# Minimum direct gaps: results for crystals that contain tellurium

Below are 9 crystals that contain tellurium with their minimum direct gaps. We computed them with PBE0, using VASP. The structures were relaxed beforehand with PBEsol. The column with mean atomic mass needs no calculation. The formula fixes it.

\begin{tabular}{lrrr}
\hline
crystal & structure & mean atomic mass (u) & minimum direct gap (eV) \\
\hline
Li4TeO5 & P-1 & 23.5 & 5.5 \\
Pb2TeSe & R-3m & 155.2 & 1.4 \\
CdHgTeS & P3m1 & 118.2 & 0.6 \\
ZnTe & wurtzite & 96.5 & 3.0 \\
MgHgTeSe & Pmm2 & 107.9 & 1.9 \\
Mg2Be2TeSe3 & R3m & 53.9 & 2.5 \\
Ta2Te2O9 & Fdd2 & 58.5 & 5.1 \\
TaCu3Te4 & P-43m & 110.2 & 3.0 \\
CaTe & rock salt & 83.8 & 4.2 \\
\hline
\end{tabular}

- The largest minimum direct gap is found for Li4TeO5 (5.5 eV), the smallest minimum direct gap for CdHgTeS (0.6 eV).
- The mean atomic mass and the minimum direct gap mostly run against each other: a higher mean atomic mass usually means a smaller minimum direct gap.
- Compare CaTe and Mg2Be2TeSe3. CaTe has a higher mean atomic mass (83.8 u, against 53.9 u for Mg2Be2TeSe3), but a larger minimum direct gap (4.2 eV, against 2.5 eV).